### The density, density of states near the Fermi level and mean nearest-neighbour distance of crystals that contain silicon

We calculated the density, density of states near the Fermi level and mean nearest-neighbour distance of 9 crystals that contain silicon using PBE as implemented in CP2K 2026.2. The table below collects the values. Unlike the other columns, the mean atomic mass required no calculation beyond the formula.

```
crystal         structure  density (g/cm³)  DOS within 0.2 eV of the Fermi level (states/eV per atom)  mean atomic mass (u)  mean nearest-neighbour distance (Å)
Si2Sn        antifluorite             4.06                                                      0.600                  58.3                               2.8527
ZrSiGe               F222             6.04                                                      0.342                  64.0                               2.7145
ZrSiGe               Fdd2             6.04                                                      0.341                  64.0                               2.7129
Zr2HfTaSi4           Pmm2             7.73                                                      0.464                  81.8                               2.6818
Ti2W2Si3Ge             Pm             8.43                                                      0.509                  77.5                               2.5828
RhSi               P2_1/c             8.02                                                      0.094                  65.5                               2.4280
Ni3PtSi2Sn2            Pm             8.81                                                      0.308                  83.1                               2.4159
SiGe2C              P-4m2             4.53                                                      0.052                  46.3                               2.1758
Si3Ge5C2               Cm             4.47                                                      0.066                  47.1                               2.0919
```

Where the mean nearest-neighbour distance was larger, the density of states near the Fermi level was usually higher too. A counterexample came from ZrSiGe (F222) and Ti2W2Si3Ge: with 2.7145 Å the mean nearest-neighbour distance of ZrSiGe (F222) was larger than the 2.5828 Å of Ti2W2Si3Ge, but its density of states near the Fermi level of 0.342 states/eV per atom was lower than 0.509 states/eV per atom. The highest density of states near the Fermi level belonged to Si2Sn (0.600 states/eV per atom), the lowest to SiGe2C (0.052 states/eV per atom).

Densities calculated with PBE usually fall slightly below measured ones, since the volumes come out slightly too large. Whether every one of these crystals could be made was not something the calculations could answer. Some were known only on paper.